### Calculated formation energy and band gap for crystals of space group Im-3m

Here are 6 crystals of space group Im-3m, each with its formation energy and band gap. None of these numbers is measured. They come from rev-vdW-DF2 calculations that I ran in CP2K.

```
crystal   formation energy (eV/atom)  band gap (eV)
Cs3RbF4                      -2.6768            5.9
Cs3RbCl4                     -2.1669            4.9
Cs3RbBr4                     -2.0892            4.1
Cs3RbI4                      -1.8605            3.5
Se3S                          0.1580            0.0
SeS3                          0.2349            0.0
```

The band gap decreases step by step as one element moves down its group: Cs3RbF4 5.9 eV, Cs3RbCl4 4.9 eV, Cs3RbBr4 4.1 eV, Cs3RbI4 3.5 eV. Crystals with a larger band gap mostly turn out to have a lower formation energy.